**Computed density and mean nearest-neighbour distance for a set of crystals that contain tellurium**

The density and mean nearest-neighbour distance in this table belong to 12 crystals that contain tellurium and result from calculations with PBEsol in VASP 6.6.1. Note the difference in origin: the calculations give the other values, while the formula gives the mean atomic mass.

| crystal | structure | mean atomic mass (u) | density (g/cm³) | mean nearest-neighbour distance (Å) |
|---|---|---|---|---|
| Zn2CdTe2O | Cm | 85.73 | 6.2 | 2.25 |
| AlGaTeS2 | Cc | 57.69 | 3.8 | 2.34 |
| GaCuTeS | I2_12_12_1 | 73.23 | 5.5 | 2.37 |
| MgZn5Te2S4 | P3m1 | 61.22 | 4.5 | 2.40 |
| Cd8Te5S3 | P3m1 | 102.09 | 5.6 | 2.65 |
| Al4TeS3 | Pm-3m | 41.46 | 3.6 | 2.67 |
| Hg3Te2Se | C222_1 | 155.99 | 7.9 | 2.72 |
| CaPdTe | I4_1md | 91.37 | 6.2 | 2.80 |
| AuSbTeSe | R3m | 131.33 | 9.0 | 2.84 |
| Sn6Te2Se3S | C2/m | 103.04 | 6.2 | 2.96 |
| Cd5HgTe6 | P-3m1 | 127.35 | 7.8 | 3.00 |
| Sn2Pb2Te3Se | C2/m | 139.20 | 7.5 | 3.08 |

Sort the table by density, and the mean atomic mass mostly increases along with it. The tendency breaks for Zn2CdTe2O and Cd8Te5S3. With 6.2 g/cm³ against 5.6 g/cm³, the density of Zn2CdTe2O is higher, yet its mean atomic mass (85.73 u) is lower than that of Cd8Te5S3 (102.09 u). Cd8Te5S3 has the heavier atoms but a lower density than Zn2CdTe2O. The reason is the volume per atom, which is 30.51 Å³ for Cd8Te5S3 and 22.88 Å³ for Zn2CdTe2O. Averaged over the 6 crystals that contain sulfur, the density comes to 4.9 g/cm³. The other crystals give a mean of 7.4 g/cm³.